## Crystals of three elements: density and effective electron mass

This report covers 12 crystals of three elements. Their density and effective electron mass were obtained from r2SCAN calculations carried out with the unnamed code.

| crystal | structure | density (g/cm³) | electron mass (mₑ) |
|---|---|---|---|
| TiSiO4 | F-43m | 1.89 | 3.808 |
| Mg4Se3S5 | P1 | 3.10 | 0.265 |
| NaBiS2 | P-6m2 | 4.12 | 0.276 |
| Sc5GaN6 | P-6m2 | 4.03 | 0.564 |
| Zr3Ge3N8 | R-3m | 6.00 | 0.549 |
| Na3V6N11 | P4bm | 3.16 | 1.571 |
| ScPtSb | half-Heusler | 9.38 | 1.117 |
| AlBN2 | P3m1 | 3.34 | 0.916 |
| BaNiO2 | Cmcm | 6.04 | 1.429 |
| Th2TeN2 | I4/mmm | 9.28 | 0.566 |
| Na3S2O | P3 | 2.16 | 0.342 |
| Li8S3O | Pm-3m | 1.74 | 0.461 |

Taken side by side, the effective electron mass and the density of these crystals scatter without a clear pattern. With nearly equal effective electron mass (0.564 mₑ and 0.566 mₑ), Sc5GaN6 and Th2TeN2 still end up with quite different values of the density, 4.03 g/cm³ and 9.28 g/cm³.